### Elastic constant C12, transverse speed of sound, Poisson's ratio and lattice parameter a calculated for crystals of the Cu3Au type that contain indium

A table of 8 crystals of the Cu3Au type that contain indium is given below, with the elastic constant C12, transverse speed of sound, Poisson's ratio and lattice parameter a of each. These quantities were computed with PBE, and GPAW was used for the calculations.

\begin{tabular}{lrrrr}
\hline
crystal & C12 (GPa) & transverse speed of sound (km/s) & Poisson's ratio & a (Å) \\
\hline
YIn3 & 39.18 & 1.893 & 0.298 & 4.64 \\
LuIn3 & 40.43 & 1.632 & 0.312 & 4.60 \\
InCd3 & 30.47 & 0.718 & 0.450 & 4.55 \\
Sc3In & 45.03 & 2.717 & 0.271 & 4.52 \\
Mg3In & 27.40 & 2.343 & 0.295 & 4.50 \\
InAg3 & 74.13 & 1.464 & 0.382 & 4.23 \\
InPt3 & 166.25 & 1.892 & 0.355 & 4.05 \\
InCu3 & 99.04 & 2.005 & 0.355 & 3.87 \\
\hline
\end{tabular}

The lattice parameter a ranges from 3.87 Å for InCu3 to 4.64 Å for YIn3. When the crystals are compared in pairs, the one with the larger lattice parameter a usually has the lower elastic constant C12. The trend does not hold everywhere. Compared with Mg3In, LuIn3 has a larger lattice parameter a (4.60 Å against 4.50 Å), but its elastic constant C12 is higher (40.43 GPa against 27.40 GPa).